**Elastic constant C12, elastic constant C13 and longitudinal speed of sound for crystals that contain indium**

The data set covers 12 crystals that contain indium. Their elastic constant C12, elastic constant C13 and longitudinal speed of sound are computed values, from PET-MAD-S 1.6 calculations run in UPET. Mean atomic masses are included for reference and are derived from the formulae, not from the calculations.

```json
[
  {"crystal": "InAu5 (R32)", "mean atomic mass (u)": 183.28, "C12 (GPa)": 96.66, "C13 (GPa)": 89, "longitudinal speed of sound (km/s)": 2.80},
  {"crystal": "La2InAu2Ge (P3m1)", "mean atomic mass (u)": 143.20, "C12 (GPa)": 76.06, "C13 (GPa)": 59, "longitudinal speed of sound (km/s)": 3.33},
  {"crystal": "InAuSe2 (P3m1)", "mean atomic mass (u)": 117.43, "C12 (GPa)": 67.38, "C13 (GPa)": 15, "longitudinal speed of sound (km/s)": 2.88},
  {"crystal": "Ti3In3Ir2 (P-62m)", "mean atomic mass (u)": 109.06, "C12 (GPa)": 113.04, "C13 (GPa)": 87, "longitudinal speed of sound (km/s)": 4.67},
  {"crystal": "LuAlIn2 (P4/mmm)", "mean atomic mass (u)": 107.90, "C12 (GPa)": 47.66, "C13 (GPa)": 44, "longitudinal speed of sound (km/s)": 3.68},
  {"crystal": "Al2In3Sb3As2 (R3m)", "mean atomic mass (u)": 91.35, "C12 (GPa)": 33.13, "C13 (GPa)": 29, "longitudinal speed of sound (km/s)": 4.06},
  {"crystal": "Al5In3Sb8 (P3m1)", "mean atomic mass (u)": 90.84, "C12 (GPa)": 34.11, "C13 (GPa)": 25, "longitudinal speed of sound (km/s)": 4.11},
  {"crystal": "Zr2TiIn (P4/mmm)", "mean atomic mass (u)": 86.28, "C12 (GPa)": 44.47, "C13 (GPa)": 71, "longitudinal speed of sound (km/s)": 4.42},
  {"crystal": "AlGaInAs3 (I4mm)", "mean atomic mass (u)": 72.72, "C12 (GPa)": 66.09, "C13 (GPa)": 33, "longitudinal speed of sound (km/s)": 4.65},
  {"crystal": "V2In (I4/mmm)", "mean atomic mass (u)": 72.23, "C12 (GPa)": 133.32, "C13 (GPa)": 110, "longitudinal speed of sound (km/s)": 5.48},
  {"crystal": "ScIn5N6 (P31m)", "mean atomic mass (u)": 58.59, "C12 (GPa)": 107.52, "C13 (GPa)": 94, "longitudinal speed of sound (km/s)": 5.71},
  {"crystal": "GaInO3 (P6_3/mmc)", "mean atomic mass (u)": 46.51, "C12 (GPa)": 151.29, "C13 (GPa)": 135, "longitudinal speed of sound (km/s)": 6.74}
]
```

Across the set, longitudinal speed of sound ranges from 2.80 km/s for InAu5 to 6.74 km/s for GaInO3. There is a broad tendency for a higher mean atomic mass to go with a lower longitudinal speed of sound. One counter-example is Ti3In3Ir2, whose mean atomic mass of 109.06 u is higher than the 90.84 u of Al5In3Sb8. Even so, its longitudinal speed of sound is higher, at 4.67 km/s compared with 4.11 km/s.